Maximum zone-centre phonon frequency without LO shift and minimum direct gap in a set of crystals that contain hafnium

For 11 crystals that contain hafnium, the maximum zone-centre phonon frequency without LO shift and minimum direct gap were calculated with PBEsol, using the unnamed code, and the results are collected in the following table.

| crystal | structure | max. phonon at Γ, no LO shift (cm⁻¹) | minimum direct gap (eV) |
|---|---|---|---|
| HfSiO4 | P2 | 1067.89 | 4.67 |
| Sr2HfGeO6 | Fm-3m | 836.30 | 4.57 |
| HfTiO4 | F-43m | 983.31 | 4.07 |
| Ba2HfTiO6 | Amm2 | 714.28 | 3.06 |
| ZrHf2Pb3O9 | Pmm2 | 724.21 | 2.60 |
| ZrHfPb2O6 | Pmm2 | 725.38 | 2.46 |
| Ba2HfPbO6 | I4/m | 728.26 | 2.29 |
| Li2HfWO6 | P4/m | 882.52 | 2.19 |
| HfZnCu2Se4 | I-42m | 236.78 | 0.94 |
| Ba2HfPbO6 | P4/mmm | 699.80 | 0.82 |
| Ba2HfS4 | I4/mmm | 372.27 | 0.78 |

- The highest maximum zone-centre phonon frequency without LO shift is found for HfSiO4 and the lowest for HfZnCu2Se4.
- As the minimum direct gap increases, the maximum zone-centre phonon frequency without LO shift mostly increases too.
- Not every pair follows this pattern. For Ba2HfTiO6 the minimum direct gap is 3.06 eV and for Li2HfWO6 it is 2.19 eV, so Ba2HfTiO6 has the larger minimum direct gap, yet the maximum zone-centre phonon frequency without LO shift of Ba2HfTiO6, 714.28 cm⁻¹, is lower than the 882.52 cm⁻¹ of Li2HfWO6.